### Crystals of space group P2/m: mean nearest-neighbour distances

Calculated values of the mean nearest-neighbour distances follow for 11 crystals of space group P2/m. The method is r2SCAN, and the program is VASP 6.6.1. The mean atomic mass comes from the formula alone, not from the calculations.

<table>
<tr><th>crystal</th><th>mean atomic mass (u)</th><th>mean nearest-neighbour distance (Å)</th></tr>
<tr><td>NiAu3Sn4</td><td>141</td><td>2.68</td></tr>
<tr><td>TaNbAs4</td><td>96</td><td>2.61</td></tr>
<tr><td>Sn8SeS7</td><td>78</td><td>2.90</td></tr>
<tr><td>VCuI2F</td><td>77</td><td>2.45</td></tr>
<tr><td>Si3Pb</td><td>73</td><td>2.43</td></tr>
<tr><td>HfTiTa4Nb4C10</td><td>72</td><td>2.22</td></tr>
<tr><td>ScAg2SbS4</td><td>64</td><td>2.68</td></tr>
<tr><td>Cu2PdPtO4</td><td>62</td><td>1.96</td></tr>
<tr><td>VCuBr2F</td><td>59</td><td>2.33</td></tr>
<tr><td>IrMo3O8</td><td>51</td><td>1.98</td></tr>
<tr><td>VCuCl2F</td><td>41</td><td>2.25</td></tr>
</table>

The mean atomic mass and the mean nearest-neighbour distance tend to rise together. An exception: Cu2PdPtO4, with a higher mean atomic mass than VCuCl2F (62 u against 41 u), has a mean nearest-neighbour distance of 1.96 Å, which is smaller than the 2.25 Å of VCuCl2F. VCuI2F and ScAg2SbS4 deviate too: the higher mean atomic mass belongs to VCuI2F (77 u, against 64 u for ScAg2SbS4), but so does the smaller mean nearest-neighbour distance (2.45 Å, against 2.68 Å). The mean nearest-neighbour distance ranges from 1.96 Å for Cu2PdPtO4 to 2.90 Å for Sn8SeS7. Series with one element going down a group: VCuCl2F 2.25 Å, VCuBr2F 2.33 Å, VCuI2F 2.45 Å. The mean nearest-neighbour distance rises throughout.